## Computed mean nearest-neighbour distance and band gap for single layers

The table below gives the mean nearest-neighbour distance and band gap for 11 single layers, all of them calculated with revPBE+D3(BJ) in CP2K.

| crystal | mean nearest-neighbour distance (Å) | band gap (eV) |
|---|---|---|
| BiSbTe2Se | 3.01 | 0.8 |
| InTe | 2.84 | 1.3 |
| CdBr2 | 2.80 | 3.4 |
| BiIO | 2.70 | 1.6 |
| CdCl2 | 2.66 | 4.1 |
| Sn2SeS3 | 2.61 | 1.1 |
| AgBiP2Te6 | 2.55 | 0.7 |
| AgBiP2Se6 | 2.34 | 1.4 |
| PbO | 2.27 | 2.6 |
| BAs | 1.95 | 0.8 |
| BN | 1.45 | 4.7 |

The band gaps and mean nearest-neighbour distances in the table do not vary together in any evident manner. With mean nearest-neighbour distances of 2.84 Å and 2.80 Å, InTe and CdBr2 are almost alike in this respect. Their band gaps, however, are distinctly different: 1.3 eV and 3.4 eV. The mean nearest-neighbour distance ranges from 1.45 Å for BN to 3.01 Å for BiSbTe2Se.